Outward shift of the neighbours and density of states near the Fermi level across hafnium vacancies

The following table gathers the outward shift of the neighbours and density of states near the Fermi level of 10 hafnium vacancies. All values come from calculations with r2SCAN, carried out in the unnamed code.

```
crystal     crystal structure                                                                  defect  mean outward shift of neighbours (Å)  DOS within 0.4 eV of the Fermi level (states/eV per atom)
Hf3NbCo8                  R3m             Hf vacancy (next to 12 Co, 1 Hf and 3 Nb), cell of 35 atoms                                −0.084                                                      0.907
YZrHf2                   Pmm2               Hf vacancy (next to 6 Hf, 2 Y and 4 Zr), cell of 31 atoms                                 0.020                                                      1.017
HfTiIr2Si4                 Pm                                            Hf vacancy, cell of 31 atoms                                −0.132                                                      0.470
ZrHf2Ta3N6               P3m1                              Hf vacancy (site 2 of 2), cell of 47 atoms                                 0.040                                                      0.240
ZrHf2CN2                 P3m1                      Hf vacancy (next to 3 C and 3 N), cell of 23 atoms                                 0.108                                                      0.153
ZrHf3WMoN6                 R3                              Hf vacancy (site 2 of 3), cell of 47 atoms                                 0.128                                                      0.384
Hf2Ta3NbC6                 Pm                              Hf vacancy (site 2 of 2), cell of 23 atoms                                 0.067                                                      0.243
Hf2Au                  I4/mmm  Hf vacancy, −0.75% biaxial strain in the (001) plane, cell of 26 atoms                                 0.007                                                      0.594
HfReSi                  P-62m                                            Hf vacancy, cell of 26 atoms                                −0.062                                                      0.474
HfNbCN                    R3m                                            Hf vacancy, cell of 27 atoms                                 0.079                                                      0.239
```

The table suggests that the outward shift of the neighbours generally runs against the density of states near the Fermi level: crystals whose density of states near the Fermi level is higher mostly have an outward shift of the neighbours that is smaller. The tendency does not hold for the Hf vacancy in YZrHf2 and the Hf vacancy in HfTiIr2Si4. With a higher density of states near the Fermi level (1.017 states/eV per atom against 0.470 states/eV per atom), the Hf vacancy in YZrHf2 still has a larger outward shift of the neighbours (0.020 Å against −0.132 Å). Another case of this kind is the Hf vacancy in ZrHf3WMoN6 set beside the Hf vacancy in ZrHf2Ta3N6: the density of states near the Fermi level of the Hf vacancy in ZrHf3WMoN6 is higher (0.384 states/eV per atom versus 0.240 states/eV per atom), whereas its outward shift of the neighbours is larger, 0.128 Å against 0.040 Å for the Hf vacancy in ZrHf2Ta3N6. For the 3 crystals that contain carbon, the mean density of states near the Fermi level is 0.212 states/eV per atom, and for all the others it is 0.584 states/eV per atom. Of the crystals in the table, the Hf vacancy in YZrHf2 has the highest density of states near the Fermi level, 1.017 states/eV per atom, and the Hf vacancy in ZrHf2CN2 the lowest, 0.153 states/eV per atom.